**Crystals that contain bismuth: calculated volume per atom, band gap and bulk modulus**

The volume per atom, band gap and bulk modulus of 6 crystals that contain bismuth were calculated with r2SCAN+D3(BJ) in VASP 6.6.1, and the results are collected in the following table.

| crystal | volume per atom (Å³) | band gap (eV) | bulk modulus (GPa) |
|---|---|---|---|
| CsBi2 (cubic Laves) | 38.17 | 0.0 | 33 |
| RbBi2 (cubic Laves) | 36.51 | 0.0 | 33 |
| TlBi2 (P6/mmm) | 31.42 | 0.0 | 46 |
| InBi2 (P6/mmm) | 30.56 | 0.0 | 48 |
| Bi2Te2O (C2/m) | 27.66 | 0.7 | 35 |
| Bi2O3 (Fd-3m) | 17.49 | 3.0 | 41 |

The volume per atom and the band gap tend to move in opposite directions: where the volume per atom is larger, the band gap is usually smaller. The volume per atom is largest for CsBi2, at 38.17 Å³, and smallest for Bi2O3, at 17.49 Å³.